I ran PBEsol calculations in Quantum ESPRESSO for 11 films with (111) faces that contain platinum and collected their surface energy and work function in the table below.

| crystal | crystal structure | film | surface energy (J/m²) | work function (eV) |
|---|---|---|---|---|
| Ag3Pt(111) | Cu3Au type | 4.6 Å | 1.2 | 5.1 |
| AgPt3(111) | Cu3Au type | 6.8 Å | 1.6 | 5.5 |
| In2Pt(111) | antifluorite | 14.7 Å | 0.9 | 4.2 |
| CdPt3(111) | Cu3Au type | 4.6 Å | 1.6 | 5.2 |
| PtSn2(111) | fluorite | 7.4 Å | 0.7 | 4.3 |
| VPt3(111) | Cu3Au type | 8.9 Å | 2.0 | 5.4 |
| TiPt3(111) | Cu3Au type | 11.3 Å | 2.0 | 5.3 |
| Pt(111) | fcc | 13.6 Å | 1.8 | 5.9 |
| Al2Pt(111) | antifluorite | 17.0 Å | 1.3 | 4.2 |
| AlPt3(111) | Cu3Au type | 8.9 Å | 2.0 | 5.3 |
| ZnPt3(111) | Cu3Au type | 4.5 Å | 1.8 | 5.4 |

I see a tendency for the surface energy to follow the work function: where the work function is larger, the surface energy is mostly higher too. Not every crystal fits. Compared with TiPt3(111), AgPt3(111) has a larger work function (5.5 eV versus 5.3 eV) but a lower surface energy (1.6 J/m² versus 2.0 J/m²).